We ran PBEsol calculations in VASP for 15 crystals of space group Cm that contain antimony. The table gives the resulting density and formation energy for each of them. A calculation of this kind doesn't tell us whether a crystal can be made. Some of the crystals listed here exist only on paper.

```
crystal,density (g/cm³),formation energy (eV/atom)
AlIn5Sb6,5.472,-0.079
Ga4B2Sb3N3,5.987,0.032
Ga5In2Sb5P2,5.405,-0.119
Al3GaIn2SbAs5,4.755,-0.269
In2Ag2Sb,8.625,0.069
Ga2In2Sb3As,5.614,-0.117
Tl2CdSnSb4,6.587,0.098
AlGa5Sb6,5.336,-0.118
GeSn2Sb,7.108,0.047
Mg4In8Sb3As,6.052,-0.079
Al2Ga4Sb3N3,5.654,-0.204
YAl2Ga2InSb6,4.941,-0.116
In2CdSnSb4,5.701,-0.025
Ga4BiSb3,6.049,-0.059
Ga2In4Sb2AsP3,5.238,-0.151
```

The density is highest for In2Ag2Sb (8.625 g/cm³) and lowest for Al3GaIn2SbAs5 (4.755 g/cm³). On the whole, a higher formation energy tends to come with a higher density. This does not hold for YAl2Ga2InSb6 and Al2Ga4Sb3N3. The formation energy of YAl2Ga2InSb6 is higher (-0.116 eV/atom against -0.204 eV/atom), but its density of 4.941 g/cm³ is lower than the 5.654 g/cm³ of Al2Ga4Sb3N3. If you take only the 9 crystals that contain gallium, the mean density is 5.442 g/cm³, compared with 6.591 g/cm³ for the rest.